Here we compare 9 crystals of three elements in terms of their net spin moment per atom, volume per atom and formation energy. The values were computed with PBE+U, using VASP.

| crystal | structure | net moment per atom (μB) | volume per atom (Å³) | formation energy (eV/atom) |
|---|---|---|---|---|
| Cs6MnO4 | P6_3mc | 0.000 | 29.3 | -1.32 |
| Gd3Cu3Bi4 | I-43d | 0.000 | 24.4 | -0.52 |
| Eu2Mg17Ru4 | I-42m | 0.612 | 22.1 | 0.00 |
| Rb3Co2O4 | Cmcm | 0.333 | 18.6 | -1.45 |
| GdCd2Pt9 | P4/mbm | 0.582 | 18.1 | -0.36 |
| KFe2F7 | Cmmm | 0.000 | 13.2 | -2.73 |
| Zn5Ni3O8 | P3m1 | 0.375 | 12.3 | -1.49 |
| V4TlO8 | P1 | 0.000 | 12.1 | -2.34 |
| Mn2ReO6 | P4_2/mnm | 1.000 | 11.3 | -2.01 |

On the whole, the formation energy is higher in crystals whose volume per atom is larger, although not in every case. Compare Cs6MnO4 with Eu2Mg17Ru4. Although Cs6MnO4 has the larger volume per atom (29.3 Å³ versus 22.1 Å³), its formation energy of -1.32 eV/atom is lower than that of Eu2Mg17Ru4, which is 0.00 eV/atom. The same kind of deviation appears for KFe2F7 relative to Mn2ReO6. Here KFe2F7 has the larger volume per atom, 13.2 Å³ against 11.3 Å³, and yet a formation energy of -2.73 eV/atom, which is lower than the value of -2.01 eV/atom for Mn2ReO6.